## Calculated elastic constant C13, Young's modulus and elastic constant C44 for crystals of space group R-3m

This table gives calculated values of the elastic constant C13, Young's modulus and elastic constant C44 for 14 crystals of space group R-3m. All calculations were carried out with SevenNet-0 in SevenNet.

```json
[
  {"crystal": "Hf4NbC5", "C13 (GPa)": 187, "Young's modulus (GPa)": 371.1, "C44 (GPa)": 181.61},
  {"crystal": "Hf6TaC7", "C13 (GPa)": 186, "Young's modulus (GPa)": 368.7, "C44 (GPa)": 179.99},
  {"crystal": "MoB3", "C13 (GPa)": 187, "Young's modulus (GPa)": 290.5, "C44 (GPa)": 103.96},
  {"crystal": "V2CoRuSi2", "C13 (GPa)": 170, "Young's modulus (GPa)": 87.1, "C44 (GPa)": 75.62},
  {"crystal": "Mg2Al3GaO8", "C13 (GPa)": 96, "Young's modulus (GPa)": 215.0, "C44 (GPa)": 69.73},
  {"crystal": "AlPd", "C13 (GPa)": 135, "Young's modulus (GPa)": 99.1, "C44 (GPa)": 45.23},
  {"crystal": "SrPbF4", "C13 (GPa)": 45, "Young's modulus (GPa)": 71.8, "C44 (GPa)": 29.54},
  {"crystal": "CuScO2", "C13 (GPa)": 97, "Young's modulus (GPa)": 115.9, "C44 (GPa)": 22.75},
  {"crystal": "GaAgO2", "C13 (GPa)": 70, "Young's modulus (GPa)": 107.0, "C44 (GPa)": 14.21},
  {"crystal": "NaBiTe2", "C13 (GPa)": 19, "Young's modulus (GPa)": 33.8, "C44 (GPa)": 13.86},
  {"crystal": "BaReF6", "C13 (GPa)": 37, "Young's modulus (GPa)": 30.9, "C44 (GPa)": 12.80},
  {"crystal": "YAgF4", "C13 (GPa)": 42, "Young's modulus (GPa)": 55.9, "C44 (GPa)": 12.10},
  {"crystal": "Pd3GePb2", "C13 (GPa)": 75, "Young's modulus (GPa)": 37.9, "C44 (GPa)": 5.85},
  {"crystal": "ScCuS2", "C13 (GPa)": 51, "Young's modulus (GPa)": 38.0, "C44 (GPa)": 2.36}
]
```

The highest Young's modulus here is that of Hf4NbC5, 371.1 GPa, and the lowest is found for BaReF6, 30.9 GPa. On the whole, the elastic constant C13 is higher where the Young's modulus is higher. Mg2Al3GaO8 and V2CoRuSi2 go against this tendency. The Young's modulus is higher for Mg2Al3GaO8 (215.0 GPa) than for V2CoRuSi2 (87.1 GPa), whereas the elastic constant C13 of Mg2Al3GaO8, 96 GPa, is lower than that of V2CoRuSi2, 170 GPa. SrPbF4 and Pd3GePb2 also go against the trend. The Young's modulus of SrPbF4 is higher than that of Pd3GePb2 (71.8 GPa and 37.9 GPa respectively), but the elastic constant C13 of SrPbF4, at 45 GPa, is lower than the 75 GPa found for Pd3GePb2. The mean Young's modulus is 52.9 GPa among the 3 crystals that contain fluorine and 160.4 GPa among the remainder.